### Data memo: work function and density of states near the Fermi level of films with (0001) faces that contain iridium

This table collects work function and density of states near the Fermi level for 10 films with (0001) faces that contain iridium, all obtained from PBE calculations in Quantum ESPRESSO.

| crystal | crystal structure | film | work function (eV) | DOS within 0.2 eV of the Fermi level (states/eV per atom) |
|---|---|---|---|---|
| PtRhIr(0001) | – | 14 Å, Ir at the surface | 5.502 | 1.669 |
| NiPdIr(0001) | – | 13 Å, Pd at the surface | 5.096 | 1.467 |
| NiRhIr(0001) | – | 13 Å, Rh at the surface | 5.200 | 1.458 |
| NiIr2(0001) | – | 13 Å, Ir at the surface | 5.522 | 1.435 |
| Mn3Ir(0001) | – | 8 Å, Mn at the surface | 4.972 | 1.224 |
| Ir2Ru3(0001) | – | 11 Å, Ir at the surface | 5.417 | 1.103 |
| Mg3Mn3Ir2(0001) | – | 8 Å, Mg at the surface | 4.153 | 1.012 |
| Mn3Al3Ir2(0001) | – | 8 Å, Al at the surface | 4.640 | 0.965 |
| Cu2Ir(0001) | – | 13 Å, Ir at the surface | 5.715 | 0.759 |
| ZnIr2Si2(0001) | P-3m1 | 11.0 Å | 5.048 | 0.303 |

For these crystals, the density of states near the Fermi level is not a useful indicator of the work function. The 3 crystals that contain nickel have a mean density of states near the Fermi level of 1.453 states/eV per atom. The others average 1.005 states/eV per atom.